**Band gap, effective electron mass and volume per atom of crystals that contain arsenic from calculation**

The following table summarizes the band gap, effective electron mass and volume per atom calculated for 16 crystals that contain arsenic, where every calculation used PBE+D3(BJ) in SIESTA.

| crystal | band gap (eV) | electron mass (mₑ) | volume per atom (Å³) |
|---|---|---|---|
| CsRbAs2O4 (Pmc2_1) | 3.6 | 0.843 | 20.87 |
| Ga8As3P5 (Pm) | 1.1 | 0.164 | 21.58 |
| Ga7SbAs2P4 (Cm) | 0.7 | 0.066 | 22.40 |
| Al2Ga2As3P (Cm) | 1.1 | 0.091 | 22.55 |
| Mg2AsCl (P3m1) | 1.4 | 0.196 | 22.84 |
| MgSiAs2 (Pna2_1) | 1.6 | 0.397 | 23.54 |
| Ga5InAs5P (Cm) | 0.3 | 0.029 | 23.69 |
| Ga4In4As3P5 (Cm) | 0.5 | 0.049 | 24.17 |
| Al4In3As4P3 (R3m) | 1.0 | 0.094 | 24.23 |
| Al2Ga2SbAs3 (Cm) | 0.8 | 0.061 | 24.67 |
| Al2In3As3P2 (R3m) | 0.6 | 0.060 | 25.38 |
| Al6Sb3As2P (P31m) | 0.4 | 0.127 | 25.73 |
| Al2SbAs (P3m1) | 0.4 | 0.107 | 26.25 |
| Ba2NaLiAs2 (P-62m) | 0.8 | 0.230 | 28.19 |
| RbLuAsI (R3m) | 2.0 | 0.755 | 33.22 |
| K5Sr2As3 (I4/mmm) | 0.4 | 0.150 | 34.88 |

A larger band gap is mostly found in crystals whose effective electron mass is also larger. This trend does not hold for every pair, however. Of K5Sr2As3 and Al2Ga2SbAs3, K5Sr2As3 has the larger effective electron mass (0.150 mₑ against 0.061 mₑ), yet its band gap (0.4 eV) is smaller than that of Al2Ga2SbAs3 (0.8 eV). A further exception concerns Al6Sb3As2P and Ga7SbAs2P4: although Al6Sb3As2P has the larger effective electron mass (0.127 mₑ against 0.066 mₑ), its band gap of 0.4 eV is smaller than the 0.7 eV found for Ga7SbAs2P4. The effective electron mass is largest for CsRbAs2O4 (0.843 mₑ) and smallest for Ga5InAs5P (0.029 mₑ). A mean effective electron mass of 0.085 mₑ is found for the 8 crystals that contain phosphorus, against 0.342 mₑ for the remaining crystals.

With PBE+D3(BJ), calculated band gaps usually come out smaller than the measured values. These calculations do not establish that all of the crystals can be made. Some of them exist only on paper.